Below, 8 films with (001) faces with their work function and density of states near the Fermi level, each value calculated at the optB88-vdW level in VASP. All calculations use structures relaxed previously with PBEsol.

| crystal | crystal structure | film | work function (eV) | DOS within 0.2 eV of the Fermi level (states/eV per atom) |
|---|---|---|---|---|
| ZrN(001) | rock salt | 13.7 Å | 2.6 | 0.309 |
| TaC(001) | – | 11 Å, Ta at the surface | 3.9 | 0.367 |
| ZrTi4N5(001) | Immm | 22.7 Å | 3.4 | 0.457 |
| GeSb(001) | rock salt | 14.3 Å | 4.5 | 0.468 |
| NiGe(001) | Pnma | 5.7 Å | 4.6 | 0.503 |
| NiSi(001) | Pnma | 5.5 Å | 4.5 | 0.581 |
| WMo2(001) | Fmmm | 6.7 Å | 4.9 | 0.975 |
| Fe(001) | bcc | 8.4 Å | 4.3 | 1.484 |

Of all entries, Fe(001) has the highest density of states near the Fermi level, at 1.484 states/eV per atom. ZrN(001) has the lowest, at 0.309 states/eV per atom. In most cases, the crystal with the larger work function also has the higher density of states near the Fermi level. Compare NiGe(001) with Fe(001): work function 4.6 eV against 4.3 eV, so NiGe(001) has the larger work function. Its density of states near the Fermi level, 0.503 states/eV per atom, is still lower than the 1.484 states/eV per atom of Fe(001).